**Calculated minimum direct gap, density and mean nearest-neighbour distance for crystals that contain hafnium**

For 9 crystals that contain hafnium, the minimum direct gap, density and mean nearest-neighbour distance were calculated with rVV10 using VASP 6.6.1, and the results are collected in the table below. Note the mean atomic mass column: it comes straight from the formula rather than from the calculations.

```
crystal    structure  minimum direct gap (eV)  density (g/cm³)  mean nearest-neighbour distance (Å)  mean atomic mass (u)
HfSe2      CdI2 type                     1.36             7.20                                 2.71                 112.1
HfSeS             Cm                     0.86             6.58                                 2.61                  96.5
HfSeS          P-3m1                     0.99             6.61                                 2.64                  96.5
HfPtPbO4        I4mm                     0.66            10.37                                 2.04                  92.1
HfO2            Pa-3                     4.26             9.94                                 2.12                  70.2
HfGeN2          R-3m                     1.16             8.76                                 2.30                  69.8
HfCl4           P2/c                     3.80             3.99                                 2.39                  64.1
ZrHfN2F2       P-4m2                     3.53             7.88                                 2.25                  56.0
HfZnGe2O5       P3m1                     0.21             5.72                                 2.05                  52.1
```

The largest minimum direct gap here is that of HfO2, 4.26 eV, and the smallest is found for HfZnGe2O5, 0.21 eV. No clear trend links the mean nearest-neighbour distance to the minimum direct gap in these results.

These results do not show whether each crystal can be made, and a number of them are purely hypothetical.